Calculated effective electron mass and band gap for a set of crystals of two elements

The following table summarizes calculated effective electron mass and band gap for 13 crystals of two elements. The calculations employed GLLB-SC as implemented in GPAW. The crystal structures were relaxed beforehand with r2SCAN+D3(BJ).

```
crystal  structure  electron mass (mₑ)  band gap (eV)
SiP2          Pbam               0.325          1.923
TeCl2       rutile               0.759          1.956
Sb2S3         C2/m               0.511          2.024
AlSe         P-6m2               0.700          2.270
SnS2        P6_3mc               0.431          2.456
PbO         P4/nmm               0.368          2.587
CuI         P4/nmm               0.228          3.143
SiSe2         Ibam               0.709          3.264
Se2C        rutile               1.125          3.417
PCl2           P-1               1.394          3.820
ZrCl4         P2/c               2.791          5.973
HfCl4         P2/c               2.469          6.356
H2S         P4_2nm               0.841          7.651
```

- Of all entries, H2S shows the largest band gap, 7.651 eV, whereas the band gap of SiP2, 1.923 eV, is the smallest.
- Crystals with a larger effective electron mass tend to have a larger band gap.
- One departure from the trend concerns TeCl2 and CuI: the effective electron mass of TeCl2 is larger (0.759 mₑ versus 0.228 mₑ), yet its band gap (1.956 eV) is smaller than that of CuI (3.143 eV).